Band gap, mean nearest-neighbour distance and effective electron mass across crystals that contain rubidium

Here are 10 crystals that contain rubidium. Their band gap, mean nearest-neighbour distance and effective electron mass were calculated with r2SCAN in the unnamed code. Mean atomic mass comes straight from the formula, not from the calculations.

| crystal | structure | mean atomic mass (u) | band gap (eV) | mean nearest-neighbour distance (Å) | electron mass (mₑ) |
|---|---|---|---|---|---|
| Rb3Na2Br5 | I4/mmm | 70 | 4.6 | 3.19 | 0.386 |
| RbScSeO | Pmm2 | 56 | 1.0 | 2.36 | 0.481 |
| RbO | Immm | 51 | 2.3 | 2.16 | 0.679 |
| Rb2Pb2IBr2Cl3 | Pmm2 | 98 | 2.0 | 3.06 | 0.253 |
| Rb5CuSe3 | P-62m | 81 | 0.6 | 2.98 | 0.287 |
| Rb2SnCl6 | Fm-3m | 56 | 3.0 | 2.70 | 0.526 |
| Rb3Cr2Cl9 | P6_3/mmc | 49 | 2.4 | 2.57 | 2.277 |
| CsRbPb2IBr2Cl3 | Pmm2 | 103 | 2.0 | 3.09 | 0.246 |
| Rb2KBi | F-43m | 105 | 0.7 | 3.83 | 0.103 |
| RbLiSe | half-Heusler | 57 | 2.5 | 3.19 | 0.326 |

The mean nearest-neighbour distance ranges from 2.16 Å for RbO to 3.83 Å for Rb2KBi. A higher mean atomic mass usually goes with a larger mean nearest-neighbour distance. Compare Rb2Pb2IBr2Cl3 and RbLiSe: the mean atomic mass of Rb2Pb2IBr2Cl3 is higher (98 u against 57 u), while its mean nearest-neighbour distance is smaller (3.06 Å against 3.19 Å). CsRbPb2IBr2Cl3 and Rb2KBi have nearly the same mean atomic mass (103 u, 105 u) but clearly different mean nearest-neighbour distance: 3.09 Å vs 3.83 Å.